Poisson's ratio and shear modulus for a set of crystals that contain titanium

PET-MAD-S 1.6 calculations in UPET 0.3.1 give the Poisson's ratio and shear modulus of the 8 crystals that contain titanium listed here. The mean atomic mass follows directly from each formula.

```
crystal     structure  mean atomic mass (u)  Poisson's ratio  shear modulus (GPa)
TiTaW2           Pmmm                 149.1             0.36                   57
ZrHf2Ti2N5        R3m                  61.4             0.25                  139
Ti3NbSi4           Pm                  43.6             0.22                  102
ZrTi2NbN4        Cmmm                  42.0             0.27                  129
ZrHfTi6N8        P2/m                  41.8             0.25                  148
TiVSi2           Cmmm                  38.7             0.31                   66
CaTiMoO6         P312                  31.1             0.30                   50
TiSO4            Cmmm                  24.0             0.29                   83
```

ZrHfTi6N8 has the highest shear modulus, 148 GPa, and CaTiMoO6 the lowest, 50 GPa. A higher Poisson's ratio tends to go with a lower shear modulus.

One exception is ZrHf2Ti2N5. Its Poisson's ratio is higher than that of Ti3NbSi4, 0.25 against 0.22, but its shear modulus is higher, 139 GPa against 102 GPa. For the 3 crystals that contain zirconium, the mean shear modulus is 139 GPa. For the rest it is 72 GPa.